**Crystals of space group Cmcm: band gaps**

The table lists band gaps for 15 crystals of space group Cmcm, calculated with rSCAN in VASP. All geometries come from a prior relaxation with PBEsol. The mean atomic mass is derived from the composition alone, not from the calculations.

```
crystal   band gap (eV)  mean atomic mass (u)
CsAg2Br3          2.631                    98
AgAuS             0.460                   112
SrRuO3            0.000                    47
FeBi              0.000                   132
FeSb              0.000                    89
CuAgS             0.408                    68
BaPb              0.000                   172
CsLiO             1.954                    52
CsAgO             1.606                    86
MgCdCuO3          0.000                    41
Ni                0.000                    59
CsCuO             1.338                    71
VSe               0.971                    65
ZrGe2             0.000                    79
CsCu2Br3          2.252                    83
```

The 5 crystals that contain caesium have a mean band gap of 1.956 eV, the others one of 0.184 eV. In this set, band gap shows no clear dependence on mean atomic mass.